A table of formation energy, minimum direct gap and mean nearest-neighbour distance for crystals of three elements

The 12 crystals of three elements in the following table are characterised by their formation energy, minimum direct gap and mean nearest-neighbour distance, each value being the result of a calculation with PBE in CP2K 2026.2.

```
crystal    structure  formation energy (eV/atom)  minimum direct gap (eV)  mean nearest-neighbour distance (Å)
Sr3ReH7     P6_3/mmc                     -0.4154                     0.97                                 2.05
Hf3Sn3N8         P-6                     -0.5953                     1.03                                 2.04
YGa2N3        P2_1/m                     -0.5993                     1.05                                 2.00
BaSiO3          Amm2                     -2.6294                     3.16                                 1.88
Al4GaSb5         R3m                     -0.1902                     0.56                                 2.70
Lu2InN3         Immm                     -1.1227                     1.25                                 2.36
Zr2Si3O10       Imm2                     -2.8873                     5.22                                 1.70
Mg3Cd2O5       I-4m2                     -1.8937                     0.89                                 2.08
NaInF4          R-3m                     -2.5568                     4.05                                 2.22
AlNO4         P6_3mc                     -0.6902                     4.09                                 1.42
AgSbS2          C2/c                     -0.1879                     1.35                                 2.50
ScAlO3            Cm                     -3.1435                     4.13                                 1.88
```

A tendency can be seen between the two properties, in that a higher formation energy usually comes with a smaller minimum direct gap. The tendency does not hold everywhere. Compared with Mg3Cd2O5, AgSbS2 has the higher formation energy (-0.1879 eV/atom against -1.8937 eV/atom) but a minimum direct gap that is larger, 1.35 eV against 0.89 eV. Averaged over the 5 crystals that contain oxygen, the minimum direct gap comes to 3.50 eV, compared with 1.47 eV for the remainder.